Computed minimum direct gaps for crystals that contain nitrogen

Below are minimum direct gaps of 9 crystals that contain nitrogen, calculated with mBJ using VASP. Geometries come from an earlier relaxation with PBEsol. Only the mean atomic mass is not a calculated value. It follows from the formula.

```
crystal,mean atomic mass (u),minimum direct gap (eV)
Ca2BeN2 (I4/mmm),23.44,2.4
Si2GeN4 (Pm),26.40,5.1
Al7GaP4N4 (Pm),27.41,0.4
Ti2N2O (Cmc2_1),27.95,2.8
Al3In2N5 (R3m),38.06,1.8
Ge3N4 (I-43d),39.13,3.2
YSc2InN4 (I4/mmm),43.71,1.6
ScInN2 (I4_1/amd),46.95,2.8
GaIn2N3 (P-3m1),56.90,1.7
```

Si2GeN4 has the largest minimum direct gap (5.1 eV), Al7GaP4N4 the smallest (0.4 eV). I see no consistent link between the minimum direct gap and the mean atomic mass in these data.